## Calculated elastic constant C44, formation energy and elastic constant C11 of crystals of space group P-6m2

Calculated elastic constant C44, formation energy and elastic constant C11 are given for 11 crystals of space group P-6m2. The calculations used PET-OMat-S and were run in UPET.

```
crystal,C44 (GPa),formation energy (eV/atom),C11 (GPa)
Al3Rh,2.9,-0.37,152.2
Rb2HfCdS4,4.6,-0.89,41.3
VIn2CS,8.5,0.18,134.6
CaLiGa,15.5,-0.27,52.7
Co3Ni2Cu3,27.1,0.34,234.8
Y2ZnSnS6,32.3,-1.12,64.9
NiPd2PtGe2,34.7,-0.35,240.2
Ni2Ru2SiGe,91.2,-0.26,340.8
Ta2W3N5,104.6,-0.59,591.2
Ti4AlSiC2,116.1,-0.78,289.8
TaVC2,119.8,-0.38,313.5
```

No clear dependence of the formation energy on the elastic constant C44 can be read from the table. Splitting the table by whether the crystals contain nickel gives mean formation energies of -0.09 eV/atom for those 3 crystals and -0.53 eV/atom for the others. The formation energy ranges from -1.12 eV/atom for Y2ZnSnS6 to 0.34 eV/atom for Co3Ni2Cu3.